Using VASP with PBEsol, we computed maximum shift of a host atom, outward shift of the neighbours, defect formation energy and gap between filled and empty levels for 7 point defects in crystals that contain oxygen. The values follow.

```
crystal    crystal structure                                                                          defect  max. shift of a host atom (Å)  mean outward shift of neighbours (Å)  defect formation energy (eV)  gap between filled and empty levels (eV)
In2O3                   R-3c                                                    In vacancy, cell of 29 atoms                           0.24                                  0.20                          4.79                                      0.00
Mg4ZnCdO6              P-3m1                               Cd-on-Mg antisite (site 2 of 2), cell of 48 atoms                           0.13                                  0.12                          4.12                                      1.78
BaSrO2                  C2/m  Sr-on-Ba antisite, −3.6% biaxial strain in the (11-20) plane, cell of 36 atoms                           0.10                                 -0.09                         -0.51                                      2.27
Ba5SrO6                 C2/m                                      Ba vacancy (site 1 of 3), cell of 23 atoms                           0.29                                  0.25                          6.64                                      0.00
ScAlIn2O6                 R3                                             In-on-Al antisite, cell of 40 atoms                           0.21                                  0.17                          4.15                                      2.56
ScTaO4                    Pc                                       O vacancy (site 3 of 4), cell of 23 atoms                           0.09                                 -0.01                          5.76                                      0.24
ScInCu2O4              P-3m1                                             In-on-Cu antisite, cell of 32 atoms                           0.21                                  0.15                          0.36                                      0.48
```

Crystals whose maximum shift of a host atom is larger tend to have a larger outward shift of the neighbours as well. An exception: the Sr-on-Ba antisite in BaSrO2 has the larger maximum shift of a host atom (0.10 Å against 0.09 Å for the O vacancy in ScTaO4) but a smaller outward shift of the neighbours (-0.09 Å against -0.01 Å). Crystals that contain indium (3 in all) average 0.22 Å in maximum shift of a host atom, against 0.15 Å for the remaining ones. The Ba vacancy in Ba5SrO6 shows the largest maximum shift of a host atom here (0.29 Å), while the O vacancy in ScTaO4 shows the smallest (0.09 Å). The defects are neutral, and their energies are for atoms exchanged with the pure elements.